# Maximum gap near the Fermi level, change in volume per atom and distance to the site's neighbours of point defects in crystals that contain silicon

Calculations with SCAN in VASP 6.6.1 give the maximum gap near the Fermi level, change in volume per atom and distance to the site's neighbours of the 12 point defects in crystals that contain silicon listed here.

```
crystal    crystal structure                      defect  max. gap near the Fermi level (eV)  change in volume (%)  mean distance to neighbours (Å)
RuSi                   P2_13                      25% Fe                                 0.3                 -4.20                            2.632
Mg2Si           antifluorite   P-doped, cell of 24 atoms                                 0.2                 -0.96                            2.772
Ti2Si3C5                 R3m                     6.67% N                                 1.0                 -0.61                            1.944
Si5Sn                   P3m1                       5% Ga                                 0.2                  0.19                            2.412
SiSn                     R3m                    4.76% Al                                 0.2                  0.22                            2.634
SiGe2SnO8               Imm2                       25% B                                 2.0                  0.53                            1.907
SiC                     P3m1                        5% B                                 1.4                  1.13                            1.944
Si5Ge                   Imm2                      20% As                                 0.8                  1.31                            2.413
SiGe                     R3m  Bi-doped, cell of 42 atoms                                 0.4                  1.61                            2.680
SnSiO4                  Cmmm                     12.5% N                                 1.8                  1.84                            2.060
SiSnC2                  P3m1                      25% Ga                                 1.0                  2.45                            2.052
Si3N4                  I-43d   S-doped, cell of 28 atoms                                 3.5                  4.71                            2.110
```

On the whole, the crystals whose maximum gap near the Fermi level is larger are those whose distance to the site's neighbours is smaller. One counterexample is S-doped Si3N4, whose maximum gap near the Fermi level of 3.5 eV is larger than that of Ti2Si3C5 with 6.67% N (1.0 eV), although its distance to the site's neighbours, 2.110 Å, is larger than the 1.944 Å of Ti2Si3C5 with 6.67% N.